## Crystals that contain bismuth: minimum direct gap and effective electron mass

The numbers below are calculated, not measured: minimum direct gap and effective electron mass for 11 crystals that contain bismuth, obtained with PBEsol in FLEUR MaX-R8.1. Before these calculations, the structures had been relaxed with a different method, PBE. Unlike the other columns, the mean atomic mass is simply worked out from the formula.

```json
[
  {"crystal": "NaBiSeS", "structure": "I4_1md", "minimum direct gap (eV)": 0.833, "mean atomic mass (u)": 86, "electron mass (mₑ)": 0.12},
  {"crystal": "RbBiS2", "structure": "R-3m", "minimum direct gap (eV)": 1.649, "mean atomic mass (u)": 90, "electron mass (mₑ)": 0.23},
  {"crystal": "KBiO2", "structure": "R-3m", "minimum direct gap (eV)": 1.642, "mean atomic mass (u)": 70, "electron mass (mₑ)": 0.34},
  {"crystal": "LiBiO2", "structure": "R-3m", "minimum direct gap (eV)": 1.358, "mean atomic mass (u)": 62, "electron mass (mₑ)": 0.37},
  {"crystal": "LiSn2BiO6", "structure": "P4/mmm", "minimum direct gap (eV)": 2.495, "mean atomic mass (u)": 55, "electron mass (mₑ)": 0.34},
  {"crystal": "NaBiO2", "structure": "R-3m", "minimum direct gap (eV)": 1.491, "mean atomic mass (u)": 66, "electron mass (mₑ)": 0.33},
  {"crystal": "RbBiO2", "structure": "R-3m", "minimum direct gap (eV)": 1.559, "mean atomic mass (u)": 82, "electron mass (mₑ)": 0.33},
  {"crystal": "BaLiBi", "structure": "P-62m", "minimum direct gap (eV)": 0.487, "mean atomic mass (u)": 118, "electron mass (mₑ)": 0.10},
  {"crystal": "LiBeBi", "structure": "P4/nmm", "minimum direct gap (eV)": 0.455, "mean atomic mass (u)": 75, "electron mass (mₑ)": 0.32},
  {"crystal": "RbBiSe2", "structure": "R-3m", "minimum direct gap (eV)": 1.383, "mean atomic mass (u)": 113, "electron mass (mₑ)": 0.17},
  {"crystal": "Li2NbBiO6", "structure": "R-3", "minimum direct gap (eV)": 1.518, "mean atomic mass (u)": 41, "electron mass (mₑ)": 0.74}
]
```

As a rough rule, crystals with a higher mean atomic mass here tend to have a smaller effective electron mass, though not in every case. For RbBiS2 and NaBiSeS, the mean atomic mass is 90 u and 86 u, and the effective electron mass is 0.23 mₑ and 0.12 mₑ. Here the crystal with the higher mean atomic mass has the larger effective electron mass, against the tendency. Of all the entries, BaLiBi has the smallest effective electron mass (0.10 mₑ), while Li2NbBiO6 has the largest (0.74 mₑ). Splitting the table helps here: 6 crystals contain oxygen, with a mean effective electron mass of 0.41 mₑ, while the others average 0.19 mₑ.